For 9 elemental crystals, density of states near the Fermi level and Fermi velocity were calculated with AM05 in VASP 6.6.1. The table sums up what came out. Before these calculations, the structures were relaxed with a different method, PBE.

```
crystal	structure	DOS within 0.2 eV of the Fermi level (states/eV per atom)	mean Fermi velocity (×10⁵ m/s)
Pd	fcc	2.262	2.809
Co	hcp	0.910	3.333
Nb	bcc	1.529	5.556
Ru	fcc	1.105	6.637
Sn	Imma	0.493	12.457
Ag	hcp	0.293	13.123
In	fcc	0.439	14.557
In	bcc	0.471	14.690
Sn	I4/mmm	0.535	15.026
```

In most cases a higher density of states near the Fermi level goes along with a lower Fermi velocity. Sn (I4/mmm) goes against this: its density of states near the Fermi level is higher than that of Ag (0.535 states/eV per atom against 0.293 states/eV per atom), yet its Fermi velocity is higher (15.026 ×10⁵ m/s against 13.123 ×10⁵ m/s).